Distance to the site's neighbours, change in volume per atom and maximum gap near the Fermi level for a set of point defects in crystals that contain silicon

For 16 point defects in crystals that contain silicon, the distance to the site's neighbours, change in volume per atom and maximum gap near the Fermi level were calculated with r2SCAN, using the unnamed code, and are given in the following table.

```
crystal       crystal structure                      defect  mean distance to neighbours (Å)  change in volume (%)  max. gap near the Fermi level (eV)
SiSn                   wurtzite   P-doped, cell of 36 atoms                           2.6316                  0.16                                0.22
Si                      diamond  Pb-doped, cell of 54 atoms                           2.5620                  1.37                                0.68
Si2GeSn                     R3m   P-doped, cell of 28 atoms                           2.5225                 -0.37                                0.34
Si3As4                     P31c  Al-doped, cell of 28 atoms                           2.4542                  0.54                                0.39
Si5Ge6Sn                     C2  Ga-doped, cell of 48 atoms                           2.4388                 -0.95                                0.63
SiGe                   wurtzite  As-doped, cell of 36 atoms                           2.4365                 -0.06                                0.32
CdSiP2                    I-42d  Mo-doped, cell of 40 atoms                           2.3649                 -0.93                                0.79
Si7SnC8                   F-43m                    3.12% As                           2.2506                  2.15                                1.44
Si3N4                      P31c  Te-doped, cell of 28 atoms                           2.0541                  5.05                                2.48
SiC                 zinc blende                     12.5% V                           1.9536                  2.20                                1.49
Si3SnO8                    Immm                    8.33% Ga                           1.9509                  1.78                                4.41
TiSiC2                       Cm   N-doped, cell of 40 atoms                           1.9332                 -0.52                                1.24
Hf2SiSnO8                 I-4m2  Ge-doped, cell of 48 atoms                           1.7533                  0.77                                4.06
SiO2                     P3_221  Al-doped, cell of 54 atoms                           1.7296                  1.31                                6.27
Ag2HgSiSe2S2                 C2   O-doped, cell of 32 atoms                           1.5918                 -2.30                                0.63
Bi2SiO5                  Cmc2_1   H-doped, cell of 32 atoms                           1.4992                  1.56                                3.15
```

The distance to the site's neighbours and the maximum gap near the Fermi level tend to move in opposite directions across the table. A counterexample is provided by Te-doped Si3N4 and O-doped Ag2HgSiSe2S2. The distance to the site's neighbours is 2.0541 Å for Te-doped Si3N4 and 1.5918 Å for O-doped Ag2HgSiSe2S2, so that of Te-doped Si3N4 is larger. The maximum gap near the Fermi level is 2.48 eV for Te-doped Si3N4 and 0.63 eV for O-doped Ag2HgSiSe2S2, so that of Te-doped Si3N4 is larger. The largest distance to the site's neighbours in the table belongs to P-doped SiSn, with 2.6316 Å, and the smallest to H-doped Bi2SiO5, with 1.4992 Å.